## Data set: surface energy and mean nearest-neighbour distance of films that contain oxygen

This data set contains 8 films that contain oxygen. For each, MACE 0.3.16 with MACE-MPA-0 provides the calculated surface energy and mean nearest-neighbour distance.

```
crystal	crystal structure	film	surface energy (J/m²)	mean nearest-neighbour distance (Å)
SiGeO4(010)	Cc	8.9 Å	1.465	1.6276
GeO2(10-11)	P3_121	13.8 Å	1.196	1.7344
SrBiBrO2(100)	Cmcm	8.8 Å	0.914	2.4542
PbO2(010)	Pbcn	11.9 Å	0.822	2.1566
Mg2ZnO3(001)	I4/mmm	12.7 Å	0.710	2.1293
TiGeO4(010)	Cmmm	13.0 Å	0.707	1.8771
Li2NiAuO4(100)	I-4m2	10.8 Å	0.400	2.0593
TiO2(001)	C2/m	12.7 Å	0.350	1.8691
```

The mean nearest-neighbour distance and the surface energy show no clear relation in this table. SiGeO4(010) has the highest surface energy in the table, at 1.465 J/m², and TiO2(001) has the lowest, at 0.350 J/m².